This page collects the calculated band gaps of 15 crystals of space group P-3m1 that contain oxygen, obtained with WC in FLEUR MaX-R8.1. Structures come from an earlier relaxation with r2SCAN. The mean atomic mass follows from the formula alone and was not calculated.

| crystal | mean atomic mass (u) | band gap (eV) |
|---|---|---|
| MgHg2O3 | 79 | 0.00 |
| BaSr2Hf3O9 | 66 | 3.67 |
| La2O3 | 65 | 3.77 |
| Ba2Ti3PbO9 | 51 | 1.81 |
| Ba3MgNb2O9 | 51 | 2.84 |
| Ti3SbO2 | 50 | 0.00 |
| MgCd2O3 | 50 | 0.60 |
| BaSr2Zr3O9 | 49 | 3.23 |
| Ba2MnCoO6 | 48 | 0.00 |
| Ba2SrTi3O9 | 43 | 1.78 |
| BaSr2Ti3O9 | 40 | 1.79 |
| LaYAl2O6 | 38 | 3.44 |
| MgZn2O3 | 34 | 1.88 |
| LaScAl2O6 | 33 | 3.51 |
| YScAl2O6 | 28 | 3.87 |

With one element replaced by the next in its group, the band gap goes up each time: BaSr2Ti3O9 1.79 eV, BaSr2Zr3O9 3.23 eV, BaSr2Hf3O9 3.67 eV. In this table, band gap and mean atomic mass show no clear relation. Averaged over the 3 crystals that contain aluminium, the band gap is 3.61 eV. For the others it is 1.78 eV.